## Band gap and electron affinity of single layers

Below are band gap and electron affinity of 15 single layers. We calculated them with GPAW at the PBE0@PBE level. Before these calculations, all structures had been relaxed with PBE.

```
crystal     band gap (eV)  electron affinity (eV)
Hf3TeSe5            1.857                    4.21
GaN                 4.168                    2.42
Al3Se2S             3.430                    3.39
Sb2Te3              1.789                    3.73
CdBr2               5.089                    3.45
Mo3Te4Se2           2.317                    3.12
Bi2Te3              2.013                    4.09
ZnO                 3.186                    2.97
AlSe                3.397                    3.31
Sb4SeS5             1.726                    4.74
CaBr2               7.277                    1.61
WSe2                2.675                    2.97
ZrHfPt2Se8          2.174                    4.10
HfPtSe4             2.170                    4.10
WO2                 2.762                    4.33
```

- The electron affinity ranges from 1.61 eV for CaBr2 to 4.74 eV for Sb4SeS5.
- A larger band gap mostly goes with a smaller electron affinity here.
- WO2 breaks the pattern when set beside Sb2Te3. Its band gap is larger (2.762 eV against 1.789 eV). Its electron affinity, however, is larger (4.33 eV against 3.73 eV).
- Among the entries, 3 contain hafnium. Their electron affinity averages 4.14 eV, while the other crystals average 3.34 eV.